### Mean nearest-neighbour distance and band gap across crystals that contain lead

We calculate the mean nearest-neighbour distance and band gap of 8 crystals that contain lead with r2SCAN, running the unnamed code, and collect the results in this table.

| crystal | structure | mean nearest-neighbour distance (Å) | band gap (eV) |
|---|---|---|---|
| Ga4Sn3Pb | I-42m | 2.83 | 0.00 |
| Ag2SiPb | P6_3/mmc | 2.85 | 0.00 |
| HfTi2NbPb4O12 | Amm2 | 2.03 | 0.00 |
| PbS2 | I4/mcm | 2.42 | 0.28 |
| Zn2GePbP4 | I-4 | 2.39 | 0.64 |
| Ru2SnPbO6 | P4/mmm | 2.13 | 0.00 |
| GePb2C | Cm | 2.41 | 0.00 |
| CdPbS2 | I4/mcm | 2.73 | 0.37 |

We see no clear link between the band gap and the mean nearest-neighbour distance across this table. Ag2SiPb has the largest mean nearest-neighbour distance in the table, at 2.85 Å, and HfTi2NbPb4O12 has the smallest, at 2.03 Å.